We calculated the volumes per atom of 14 crystals that contain bismuth with PET-OMat-S, using UPET 0.3.1, and the results are collected in the table. Unlike the other columns, the mean atomic mass needs no calculation beyond the chemical formula.

\begin{tabular}{lrr}
\hline
crystal & volume per atom (Å³) & mean atomic mass (u) \\
\hline
BaNaZrBiO6 (F-43m) & 14.97 & 56 \\
AlFeBi2O6 (P4/mmm) & 11.10 & 60 \\
NbBiO4 (Pnna) & 14.64 & 61 \\
SrBiO3 (C2/m) & 16.20 & 69 \\
Mg3Bi (Cu3Au type) & 24.78 & 70 \\
Li2Bi (cubic Laves) & 21.26 & 74 \\
V3Al3Bi2Sb (C2) & 18.06 & 86 \\
LaMnBiAs (I4/mmm) & 25.06 & 119 \\
EuMg2Bi2 (P-3m1) & 31.85 & 124 \\
GeBiSbTe4 (C2/m) & 31.28 & 131 \\
Sr5Bi3 (P6\_3/mcm) & 39.37 & 133 \\
In5Bi3 (I4/mcm) & 29.85 & 150 \\
GaIn4Bi5 (I-4m2) & 39.02 & 157 \\
IrBi2 (P2\_1/c) & 25.76 & 203 \\
\hline
\end{tabular}

On the whole, crystals with a higher mean atomic mass also have a larger volume per atom, though the pattern is not without exceptions. The tendency does not always hold. For IrBi2 the mean atomic mass is 203 u, for EuMg2Bi2 it is 124 u. The volume per atom of IrBi2 is 25.76 Å³, which is smaller than the 31.85 Å³ of EuMg2Bi2.

If we separate out the 4 crystals that contain oxygen, their mean volume per atom is 14.23 Å³, against 28.63 Å³ for the rest. The largest volume per atom in the table belongs to Sr5Bi3, at 39.37 Å³, and the smallest to AlFeBi2O6, at 11.10 Å³.